**Calculated ionisation energy and band gap of sheets that contain tin**

Runs with r2SCAN+rVV10 in VASP give the ionisation energy and band gap of 14 sheets that contain tin shown below. All structures were relaxed with rev-vdW-DF2 before these calculations.

```
crystal             form  ionisation energy (eV)  band gap (eV)
ZrSn2Se6    single layer                    6.21          0.550
Sn2AsBr         2 layers                    5.26          0.551
SnBiSbTe4       2 layers                    4.88          0.564
GeSnBi4Te8      2 layers                    5.06          0.753
GeSnSeS     single layer                    4.89          0.841
PtSnSe4         2 layers                    5.97          1.101
Ge3SnSe4        2 layers                    4.83          1.120
SnSe        single layer                    4.46          1.142
Sn2SeS      single layer                    4.55          1.191
GeSnPCl     single layer                    5.76          1.275
SnO             2 layers                    4.78          1.323
MnSnP2S6        2 layers                    5.69          1.569
HfSnO3          2 layers                    5.29          2.833
SnSO4           2 layers                    8.39          4.228
```

The highest ionisation energy belongs to SnSO4 (8.39 eV), the lowest to SnSe (4.46 eV). The band gap and the ionisation energy show no clear relation here.